Density and Debye temperature of crystals that contain lutetium: calculated values

Using VASP with PBEsol, I calculated the density and Debye temperature of 16 crystals that contain lutetium, and these are the values.

```
crystal            structure  density (g/cm³)  elastic Debye temperature (K)
LuTl3             Cu3Au type            13.07                            130
LuYCuOs                F-43m            11.46                            263
LuHf2B6                 R-3m            10.95                            706
LuGa2BiO6             P4/mmm             9.27                            487
LuGaO3      cubic perovskite             9.04                            511
LuYNi2Sb2              P-4m2             8.59                            333
LuYO3                  P-3m1             8.15                            363
LuScO3                 P-3m1             7.72                            353
LaLuO3              P6_3/mmc             7.59                            374
LuSc2InN4               P2/m             7.52                            604
LaLuSe3                 Pnma             6.92                            223
Lu2HgS4               spinel             6.82                            216
LuScAlInO6                R3             6.63                            500
CsLuF4                  R-3m             6.23                            269
LuYV2O8                I-4m2             5.29                            450
LuVS4               I4_1/amd             4.38                            273
```

LuHf2B6 has the highest Debye temperature in the table (706 K), and LuTl3 has the lowest Debye temperature (130 K). The density and the Debye temperature do not appear to be related in any clear way here.